Poisson's ratio, volume per atom, shear modulus and elastic constant C12 across a set of crystals that contain palladium

The table lists 12 crystals that contain palladium together with their Poisson's ratio, volume per atom, shear modulus and elastic constant C12, as calculated with PET-OMat-S in UPET 0.3.1.

```
crystal             Poisson's ratio  volume per atom (Å³)  shear modulus (GPa)  C12 (GPa)
PdMoSi2 (P4/mmm)              0.409                 14.17                   33     185.85
Co3Pd2 (P-3m1)                0.346                 12.82                   62     150.05
Co3Pd (P-6m2)                 0.301                 12.15                   82     135.64
CoPdRu2 (P4/mmm)              0.292                 13.35                  110     127.81
Ni2PdRu2Si10 (R3m)            0.417                 14.68                   25     121.68
MnFePd2 (P4/mmm)              0.331                 14.40                   48      88.23
AgPd2Sn2 (P3m1)               0.376                 20.14                   26      86.43
Al2PdGe2 (P-3m1)              0.461                 18.36                    6      79.75
MnFe3Ni3Pd (P4mm)             0.319                 12.14                   73      65.90
LiMgPdSn (F-43m)              0.306                 17.23                   33      64.96
Mg3Pd (Cu3Au type)            0.344                 18.63                   21      58.04
Cd7Pd3 (Im-3m)                0.452                 21.82                    6      52.39
```

Al2PdGe2 comes out on top for Poisson's ratio with 0.461, while CoPdRu2 sits at the bottom with 0.292. Where the Poisson's ratio is higher, the shear modulus is usually lower. PdMoSi2 and Mg3Pd go against this. The Poisson's ratio of PdMoSi2 is higher (0.409 versus 0.344), but its shear modulus, 33 GPa, is higher than the 21 GPa of Mg3Pd. For the 3 crystals that contain cobalt, the Poisson's ratio comes to 0.313 on average, against 0.379 for the remaining ones. Compare Co3Pd and LiMgPdSn. Their Poisson's ratio values, 0.301 and 0.306, are nearly equal, whereas their shear modulus values, 82 GPa and 33 GPa, are clearly apart.